Crystals of space group Pmmm: Fermi velocity and density of states near the Fermi level

The following table presents calculated values of the Fermi velocity and density of states near the Fermi level for 12 crystals of space group Pmmm. The calculations were performed in Elk with PBE. Structural relaxation had been carried out beforehand with PBEsol, and the resulting structures were used without further change. The mean atomic mass listed in the table is not a result of the calculations but follows directly from the chemical formula.

| crystal | mean Fermi velocity (×10⁵ m/s) | mean atomic mass (u) | DOS within 0.2 eV of the Fermi level (states/eV per atom) |
|---|---|---|---|
| TaCoSi2 | 3.035 | 74.0 | 0.7 |
| HfCoSi2 | 4.081 | 73.4 | 0.6 |
| ZrTiSiGe | 4.042 | 60.0 | 0.5 |
| TaNbW2 | 6.568 | 160.4 | 0.7 |
| TaW2Mo | 7.624 | 161.1 | 0.4 |
| NiCu3 | 4.803 | 62.3 | 0.5 |
| ZrHfSiGe | 4.242 | 92.6 | 0.4 |
| AlCu3 | 10.140 | 54.4 | 0.3 |
| TiTaW2 | 4.526 | 149.1 | 1.2 |
| V2GeSn | 3.530 | 73.3 | 0.8 |
| Cu3Pt | 6.754 | 96.4 | 0.3 |
| LiSbS2 | 5.093 | 48.2 | 0.4 |

The highest Fermi velocity in the table belongs to AlCu3, at 10.140 ×10⁵ m/s, while the lowest is that of TaCoSi2, at 3.035 ×10⁵ m/s. In most cases, a higher Fermi velocity is accompanied by a lower density of states near the Fermi level.

Compared with ZrHfSiGe, TaNbW2 has the higher Fermi velocity (6.568 ×10⁵ m/s against 4.242 ×10⁵ m/s) and nevertheless the higher density of states near the Fermi level (0.7 states/eV per atom against 0.4 states/eV per atom), contrary to the tendency. Averaged over the 3 crystals that contain copper, the Fermi velocity is 7.232 ×10⁵ m/s. For the others, the mean is 4.749 ×10⁵ m/s.